For 15 sulfur-doped crystals that contain germanium, substitution energy and distance to the site's neighbours were calculated with MACE-MPA-0 using MACE 0.3.16. The results are tabulated below.

| crystal | crystal structure | defect | substitution energy (eV) | mean distance to neighbours (Å) |
|---|---|---|---|---|
| SiGe5N8 | Cc | S-doped, cell of 28 atoms | 0.971 | 2.290 |
| Si2GeN4 | R3m | S-doped, cell of 28 atoms | 3.691 | 2.156 |
| Ge3Sn3N8 | P-6 | S-doped, cell of 28 atoms | 0.071 | 2.475 |
| In2Ge2O7 | Fd-3m | S-doped, cell of 44 atoms | 3.501 | 2.276 |
| ZnGeAs2 | I-42d | S-doped, cell of 32 atoms | -0.255 | 2.491 |
| SiGe | Imm2 | S-doped, cell of 32 atoms | 0.335 | 2.617 |
| Mg2SiGeN4 | P2_1 | S-doped, cell of 32 atoms | 1.635 | 2.307 |
| Si4Ge3C | Pm | S-doped, cell of 32 atoms | -1.585 | 2.511 |
| Cu2GeSe3 | Imm2 | S-doped, cell of 30 atoms | -0.171 | 2.278 |
| Ge | diamond | S-doped, cell of 54 atoms | 0.546 | 2.493 |
| Hf3Ge3N8 | R3 | S-doped, cell of 28 atoms | -0.475 | 2.454 |
| Ga4GeSb2Se | I-42m | S-doped, cell of 40 atoms | -0.715 | 2.510 |
| Ge3N4 | I-43d | S-doped, cell of 28 atoms | 1.555 | 2.264 |
| Ge4P2BrCl | – | S-doped, sheet, cell of 32 atoms | 0.678 | 2.320 |
| Si5GeN8 | I-4 | S-doped, cell of 28 atoms | 3.008 | 2.137 |

- The highest substitution energy is found for S-doped Si2GeN4 and the lowest substitution energy for S-doped Si4Ge3C, at 3.691 eV and -1.585 eV.
- In most cases, the distance to the site's neighbours decreases as the substitution energy increases.
- One exception is S-doped SiGe compared with S-doped Hf3Ge3N8: its substitution energy is higher (0.335 eV against -0.475 eV), but its distance to the site's neighbours is larger (2.617 Å against 2.454 Å).

The defects carry no charge, and atoms added or removed are taken from or given to the pure elements.